Calculated volume per atom and density of crystals of two elements

Below you will find 11 crystals of two elements, together with their volume per atom and density. These numbers were calculated using VASP 6.6.1 and RPBE. The mean atomic mass is fixed by the formula alone, so it does not depend on the calculations.

| crystal | volume per atom (Å³) | mean atomic mass (u) | density (g/cm³) |
|---|---|---|---|
| PtSi (Pnma) | 15.58 | 112 | 11.892 |
| Pt2Si3 (P6_3/mmc) | 16.45 | 95 | 9.579 |
| NbN (I4_1md) | 11.09 | 53 | 8.008 |
| InN (rock salt) | 13.36 | 64 | 8.007 |
| PdTe2 (CdI2 type) | 26.25 | 121 | 7.625 |
| CoAs2 (Pnnm) | 16.01 | 70 | 7.218 |
| LiBi (P4/mmm) | 24.90 | 108 | 7.200 |
| Cu2Te (I4_1/amd) | 22.00 | 85 | 6.409 |
| TiC (zinc blende) | 13.53 | 30 | 3.675 |
| MgO (zinc blende) | 12.57 | 20 | 2.663 |
| Si11Ge (Cm) | 21.04 | 32 | 2.509 |

Of the crystals in the table, PdTe2 has the largest volume per atom, at 26.25 Å³, and NbN has the smallest, at 11.09 Å³. Broadly speaking, where the mean atomic mass is higher, the volume per atom is larger as well. Compare PtSi with Cu2Te. Although PtSi has the higher mean atomic mass of the two (112 u and 85 u), its volume per atom of 15.58 Å³ is smaller than the 22.00 Å³ of Cu2Te. We see this again for NbN and TiC. Here NbN has the higher mean atomic mass, 53 u compared with 30 u for TiC. Even so, its volume per atom is smaller, at 11.09 Å³ as opposed to 13.53 Å³.